Listed are 14 crystals that contain cobalt with their formation energy, Young's modulus and elastic constant C11, as calculated with PET-OMat-S in UPET 0.3.1. Mean atomic masses follow from the chemical formulas and are not results of the calculations.

```
crystal              formation energy (eV/atom)  mean atomic mass (u)  Young's modulus (GPa)  C11 (GPa)
KCo2Hg9 (P6/mmm)                           0.14                163.52                     30       50.7
ZrInCoAu (P4mm)                           -0.27                115.49                     52      112.2
Mn2Fe4CoPt (P4/mmm)                        0.04                 73.41                    166      208.1
Fe3Co7 (P3m1)                              0.05                 58.01                    174      233.4
TaInCoRu (P4mm)                           -0.21                113.94                    184      274.4
CoPt3 (Cu3Au type)                        -0.07                161.04                    215      291.1
TiTaNbCo9 (P4mm)                          -0.22                 71.01                    275      291.8
Co3Ni2Cu2 (I4mm)                           0.03                 60.18                    207      313.5
TiNbAl2Co4 (R-3m)                         -0.52                 53.81                    268      322.2
Al6CoPtIr4 (P4/mmm)                       -0.88                 98.73                    239      344.7
Co4WMo (F-43m)                             0.02                 85.92                    311      374.2
CoW4P (P4/mcc)                            -0.04                137.54                    265      410.4
CoRhRu2 (P-6m2)                            0.10                 91.00                    328      437.4
CoIrW6 (Pm-3)                              0.08                169.27                    299      523.2
```

Of the crystals listed, CoIrW6 has the highest elastic constant C11 (523.2 GPa) and KCo2Hg9 the lowest elastic constant C11 (50.7 GPa). Crystals with a higher elastic constant C11 mostly have a higher Young's modulus. One exception is Al6CoPtIr4 compared with TiTaNbCo9: its elastic constant C11 is higher (344.7 GPa against 291.8 GPa), but its Young's modulus is lower (239 GPa against 275 GPa). Averaged over the 3 crystals that contain tungsten, the elastic constant C11 is 435.9 GPa. For the rest it is 261.8 GPa.